## Calculated values of formation energy and density of states near the Fermi level for crystals of space group Immm

This table holds calculated values, not measured ones: the formation energy and density of states near the Fermi level of 8 crystals of space group Immm, obtained with PBE in GPAW 26.7.0. I did not calculate the mean atomic mass. It comes directly from the chemical formula.

| crystal | formation energy (eV/atom) | DOS within 0.2 eV of the Fermi level (states/eV per atom) | mean atomic mass (u) |
|---|---|---|---|
| Sc2AlP3 | -1.06 | 0.130 | 34.97 |
| Zr2NbC3 | -0.86 | 0.277 | 51.90 |
| ZrTa4C5 | -0.73 | 0.279 | 87.51 |
| Sc3RuC4 | -0.55 | 0.361 | 35.50 |
| AgAuBi2 | 0.07 | 0.468 | 180.70 |
| NbMo2N3 | -0.38 | 0.622 | 54.47 |
| Ni3CuSn2 | -0.12 | 0.624 | 79.51 |
| Pt2Os | 0.16 | 1.366 | 193.46 |

As a tendency, the density of states near the Fermi level and the formation energy rise together in this table. Compare NbMo2N3 with AgAuBi2. Although NbMo2N3 has the higher density of states near the Fermi level, 0.622 states/eV per atom against 0.468 states/eV per atom, its formation energy of -0.38 eV/atom is lower than that of AgAuBi2, 0.07 eV/atom. The mean density of states near the Fermi level is 0.306 states/eV per atom for the 3 crystals that contain carbon and 0.642 states/eV per atom for all other crystals here.